For 11 crystals of space group P3m1 that contain antimony, the density, volume per atom and formation energy were calculated with PET-OMAD-S in UPET, and the results are collected below. The mean atomic mass listed here follows from the formula and is not an outcome of the calculations.

```json
[
  {"crystal": "In3Bi2Sb", "density (g/cm³)": 6.65, "volume per atom (Å³)": 36.8, "mean atomic mass (u)": 147.36, "formation energy (eV/atom)": 0.01},
  {"crystal": "AlIn5Sb6", "density (g/cm³)": 5.47, "volume per atom (Å³)": 33.7, "mean atomic mass (u)": 110.97, "formation energy (eV/atom)": -0.07},
  {"crystal": "AlSb2As3", "density (g/cm³)": 4.51, "volume per atom (Å³)": 30.4, "mean atomic mass (u)": 82.54, "formation energy (eV/atom)": 0.04},
  {"crystal": "Ga2In4Sb3As3", "density (g/cm³)": 5.58, "volume per atom (Å³)": 29.5, "mean atomic mass (u)": 99.06, "formation energy (eV/atom)": -0.12},
  {"crystal": "GaIn2Sb2P", "density (g/cm³)": 5.41, "volume per atom (Å³)": 29.4, "mean atomic mass (u)": 95.64, "formation energy (eV/atom)": -0.10},
  {"crystal": "Al4Bi2SbP", "density (g/cm³)": 5.03, "volume per atom (Å³)": 28.0, "mean atomic mass (u)": 84.83, "formation energy (eV/atom)": -0.04},
  {"crystal": "AlSbP2", "density (g/cm³)": 3.47, "volume per atom (Å³)": 25.2, "mean atomic mass (u)": 52.67, "formation energy (eV/atom)": -0.02},
  {"crystal": "Ga3SbAs2", "density (g/cm³)": 5.41, "volume per atom (Å³)": 24.6, "mean atomic mass (u)": 80.13, "formation energy (eV/atom)": -0.22},
  {"crystal": "ZrPbSbN", "density (g/cm³)": 7.75, "volume per atom (Å³)": 23.3, "mean atomic mass (u)": 108.55, "formation energy (eV/atom)": -0.55},
  {"crystal": "Al3In3Sb2N4", "density (g/cm³)": 5.62, "volume per atom (Å³)": 17.8, "mean atomic mass (u)": 60.41, "formation energy (eV/atom)": -0.12},
  {"crystal": "AlGaSbN", "density (g/cm³)": 5.50, "volume per atom (Å³)": 17.5, "mean atomic mass (u)": 58.12, "formation energy (eV/atom)": -0.14}
]
```

The volume per atom and the formation energy largely go together: a larger volume per atom usually comes with a higher formation energy. Not every pair fits, however. Compared with AlSbP2, Ga2In4Sb3As3 has the larger volume per atom, 29.5 Å³ against 25.2 Å³, and still its formation energy of -0.12 eV/atom is lower than the -0.02 eV/atom of AlSbP2. At 0.04 eV/atom, the formation energy of AlSb2As3 is the highest in the table. At the other end stands ZrPbSbN, whose formation energy of -0.55 eV/atom is the lowest. The mean formation energy is -0.27 eV/atom for the 3 crystals that contain nitrogen and -0.07 eV/atom for those that do not.